For 10 crystals of space group R-3m I calculated the maximum zone-centre phonon frequency without LO shift and minimum optical phonon frequency with PET-OMAD-S+D3(BJ), using UPET. The results are in the table. The mean atomic mass needs no calculation beyond the formula itself.

| crystal | mean atomic mass (u) | max. phonon at Γ, no LO shift (cm⁻¹) | min. optical phonon at Γ (cm⁻¹) |
|---|---|---|---|
| ScInN2 | 46.9 | 591.1 | 157.93 |
| ZrRuN2 | 55.1 | 636.0 | 154.82 |
| SiGe5N8 | 35.9 | 869.1 | 153.79 |
| YInN2 | 57.9 | 565.2 | 128.95 |
| Sc3In2N5 | 43.5 | 647.8 | 98.08 |
| YSc6N7 | 32.6 | 666.7 | 96.26 |
| Hf3Ge3N8 | 61.8 | 807.3 | 56.13 |
| Bi2S3 | 102.8 | 273.3 | 45.64 |
| BaHgCl2F2 | 74.5 | 330.7 | -111.41 |
| BaCdCl2F2 | 59.8 | 334.1 | -138.83 |

On the whole, the maximum zone-centre phonon frequency without LO shift is lower where the mean atomic mass is higher. One pair that does not fit is Hf3Ge3N8 (mean atomic mass 61.8 u, maximum zone-centre phonon frequency without LO shift 807.3 cm⁻¹) and ScInN2 (mean atomic mass 46.9 u, maximum zone-centre phonon frequency without LO shift 591.1 cm⁻¹). The mean atomic mass of Hf3Ge3N8 is higher, and still its maximum zone-centre phonon frequency without LO shift is higher. The maximum zone-centre phonon frequency without LO shift ranges from 273.3 cm⁻¹ for Bi2S3 to 869.1 cm⁻¹ for SiGe5N8. Averaged over the 7 crystals that contain nitrogen, the maximum zone-centre phonon frequency without LO shift is 683.3 cm⁻¹. For the rest it is 312.7 cm⁻¹. A negative entry in the phonon column marks an imaginary frequency. I take that as a sign that this form of the structure is not stable.